**On the minimum direct gap and volume per atom of crystals that contain zinc**

The table that follows gives calculated values of minimum direct gap and volume per atom for 16 crystals that contain zinc. All calculations were run in SIESTA 5.4.2 with AM05.

| crystal | structure | minimum direct gap (eV) | volume per atom (Å³) |
|---|---|---|---|
| ZnCl2 | I-42d | 4.32 | 27.8 |
| Zn4SeS3 | P3m1 | 1.75 | 20.5 |
| Mg2Zn3O5 | Imm2 | 1.57 | 12.0 |
| ZnCd2S3 | I-4m2 | 1.47 | 23.4 |
| Zn2Be2Te3S | Cm | 1.46 | 23.0 |
| MgZnTe2 | R3m | 1.46 | 31.5 |
| SrZnNF | P4/nmm | 1.44 | 14.1 |
| MgZn3O4 | P3m1 | 1.36 | 12.0 |
| Zn2TeS | P-4m2 | 1.22 | 23.4 |
| Zn3CdTe4 | Amm2 | 1.13 | 29.6 |
| SrZn2P2 | P-3m1 | 1.02 | 20.0 |
| ZnSnTe2 | P6_3mc | 0.77 | 36.3 |
| LiZnAs | half-Heusler | 0.68 | 17.4 |
| SrZn2N2 | P-3m1 | 0.64 | 13.3 |
| Cu2ZnSnS4 | I-4 | 0.27 | 19.9 |
| HgZnTe2 | P6_3mc | 0.17 | 32.0 |

No clear relation between minimum direct gap and volume per atom emerges from this table. No crystal in the table exceeds ZnCl2 in minimum direct gap (4.32 eV), and none falls below HgZnTe2 (0.17 eV).